**Calculated Grüneisen parameter and effective hole mass for crystals of three elements**

For 11 crystals of three elements, the Grüneisen parameter and effective hole mass were computed at the r2SCAN level with VASP. The table gives the results.

```
crystal,structure,Grüneisen parameter at 300 K,hole mass (mₑ)
Ga3AsP2,Imm2,0.77,0.20
B2SbAs,R3m,0.92,0.21
GaCuSe2,I-42d,1.05,0.21
GeSiC2,P-4m2,0.80,0.40
Be2TeSe,I-42d,0.90,0.42
Mg4TeSe3,P-43m,0.61,0.53
Ba5Se4S,Immm,1.40,0.55
Si3GeO8,Pmmm,1.23,1.27
Si3SnO8,Pmmm,1.36,1.39
AlGa3O6,R3,1.40,1.46
Al3GaO6,R3,1.35,1.79
```

As the effective hole mass grows, the Grüneisen parameter tends to grow with it, though not in every case. Mg4TeSe3 and B2SbAs go against this tendency. Mg4TeSe3 has the larger effective hole mass (0.53 mₑ against 0.21 mₑ), yet its Grüneisen parameter, 0.61, is smaller than that of B2SbAs, 0.92.